### Results of a calculation of mean nearest-neighbour distance, minimum direct gap and electron affinity for films with (11-20) faces

The following table gives calculated values of mean nearest-neighbour distance, minimum direct gap and electron affinity for 7 films with (11-20) faces. The calculations were carried out in SIESTA 5.4.2 at the PBE+D3 level.

| crystal | crystal structure | film | mean nearest-neighbour distance (Å) | minimum direct gap (eV) | electron affinity (eV) |
|---|---|---|---|---|---|
| ZnTe(11-20) | wurtzite | 8.7 Å | 2.63 | 2.31 | 3.014 |
| NaBiS2(11-20) | R-3m | 4.0 Å | 2.62 | 2.49 | 2.383 |
| CdHgTeS(11-20) | R3m | 8.7 Å | 2.60 | 1.12 | 4.330 |
| Cd2PI(11-20) | R3m | 8.7 Å | 2.60 | 1.47 | 3.693 |
| ZnCdTeSe(11-20) | R3m | 8.6 Å | 2.56 | 1.64 | 3.908 |
| MgZnSe2(11-20) | R3m | 8.3 Å | 2.48 | 2.45 | 3.496 |
| GaAgBrN(11-20) | R3m | 6.7 Å | 2.15 | 1.00 | 4.768 |

Of all the crystals listed, GaAgBrN(11-20) shows the largest electron affinity (4.768 eV) and NaBiS2(11-20) the smallest (2.383 eV). As a rule, though not without exceptions, the crystals with a larger electron affinity are those with a smaller minimum direct gap. Not all crystals follow the trend, as ZnCdTeSe(11-20) and Cd2PI(11-20) show. The electron affinity is larger for ZnCdTeSe(11-20) (3.908 eV versus 3.693 eV), but the minimum direct gap of ZnCdTeSe(11-20), 1.64 eV, is larger than that of Cd2PI(11-20), 1.47 eV.